## Results for crystals of the Cu3Au type: bulk modulus and lattice parameter a

Listed below are 8 crystals of the Cu3Au type together with their bulk modulus and lattice parameter a. These quantities were computed with LDA, and the calculations were run in GPAW 26.7.0.

| crystal | bulk modulus (GPa) | a (Å) |
|---|---|---|
| Ni3Sn | 210.2 | 3.63 |
| Au3Rh | 213.5 | 4.00 |
| Ti3Hg | 139.7 | 4.04 |
| TaHg3 | 145.0 | 4.23 |
| Ag3Bi | 104.2 | 4.23 |
| SnPb3 | 54.5 | 4.83 |
| LaBi3 | 63.3 | 4.89 |
| BaBi3 | 49.8 | 5.02 |

As a rule, though with some deviations, the crystals whose bulk modulus is higher are those whose lattice parameter a is smaller. One deviation concerns Au3Rh and Ni3Sn. The bulk modulus is higher for Au3Rh, at 213.5 GPa against 210.2 GPa, but the lattice parameter a of Au3Rh, 4.00 Å, is larger than that of Ni3Sn, 3.63 Å. The values of the lattice parameter a span the interval between 3.63 Å, found for Ni3Sn, and 5.02 Å, found for BaBi3. A comparison of averages gives a mean lattice parameter a of 4.71 Å for the 3 crystals that contain bismuth, against 4.15 Å for all other entries.